Calculated formation energy, lattice parameter a and bulk modulus of crystals of space group P3m1 that contain carbon

I calculated the formation energy, lattice parameter a and bulk modulus of 12 crystals of space group P3m1 that contain carbon with PET-OMat-S, using UPET, and collected the results in the table below.

| crystal | formation energy (eV/atom) | a (Å) | bulk modulus (GPa) |
|---|---|---|---|
| Ti2VCN2 | -1.299 | 3.0034 | 265.75 |
| Ti8Al2C3N3 | -1.169 | 3.0407 | 178.09 |
| Zr4Ta2CN5 | -1.134 | 3.1492 | 240.07 |
| Ta2NbCN2 | -0.920 | 2.9871 | 311.95 |
| TiTaC | -0.637 | 3.0869 | 182.41 |
| ZrTaC | -0.589 | 3.2173 | 166.51 |
| TaCr3CN3 | -0.481 | 2.8076 | 276.86 |
| Si7SnC8 | -0.053 | 3.1537 | 190.05 |
| TaVC2 | -0.041 | 3.4054 | 197.08 |
| MoSi3C4 | 0.016 | 3.0895 | 204.87 |
| Si3Sn2C5 | 0.318 | 3.2986 | 162.92 |
| SiGePb2C4 | 0.954 | 3.4622 | 123.63 |

Crystals with a higher formation energy mostly have a larger lattice parameter a as well. Compare TaCr3CN3 with Zr4Ta2CN5. With -0.481 eV/atom against -1.134 eV/atom, TaCr3CN3 has a higher formation energy, yet its lattice parameter a of 2.8076 Å is smaller than the 3.1492 Å of Zr4Ta2CN5. Averaged over the 4 crystals that contain silicon, the formation energy is 0.309 eV/atom. For the rest it is -0.784 eV/atom.